Defect formation energy, outward shift of the neighbours, maximum gap near the Fermi level and maximum atomic spin moment for a set of lithium vacancies

The table lists the defect formation energy, outward shift of the neighbours, maximum gap near the Fermi level and maximum atomic spin moment of 9 lithium vacancies, calculated with PBEsol in the unnamed code.

```
crystal    crystal structure                                      defect  defect formation energy (eV)  mean outward shift of neighbours (Å)  max. gap near the Fermi level (eV)  max. spin moment of an atom (μB)
LiGdSe2                 R-3m                Li vacancy, cell of 27 atoms                           3.0                                  0.06                                 1.1                               6.9
Li2VAlO4                Pmmn                Li vacancy, cell of 31 atoms                           1.3                                  0.08                                 2.3                               1.2
Li3PSe2S2                 C2  Li vacancy (site 1 of 2), cell of 31 atoms                           3.0                                 −0.02                                 1.6                               0.2
Li3BiO4                 P2/c  Li vacancy (site 2 of 3), cell of 31 atoms                           4.9                                  0.12                                 1.6                               0.2
Li2TaNbO6                 R3  Li vacancy (site 1 of 2), cell of 39 atoms                           5.2                                  0.11                                 3.3                               0.1
LiF                rock salt                Li vacancy, cell of 53 atoms                           6.8                                  0.10                                 9.0                               0.1
NaLiAsPN4                I-4                Li vacancy, cell of 31 atoms                           4.1                                  0.08                                 3.8                               0.1
LiHS                    Ama2                Li vacancy, cell of 47 atoms                           3.7                                 −0.25                                 2.4                               0.1
NaLiNb2O6                 R3                Li vacancy, cell of 39 atoms                           5.0                                  0.12                                 2.9                               0.1
```

In most cases, the crystals with the higher defect formation energy also have the larger outward shift of the neighbours. One exception is the Li vacancy in LiHS. Its defect formation energy is higher than that of the Li vacancy in Li2VAlO4, 3.7 eV against 1.3 eV, but its outward shift of the neighbours is smaller, −0.25 Å against 0.08 Å.

All defects are neutral. Their energies assume that atoms are exchanged with the pure elements.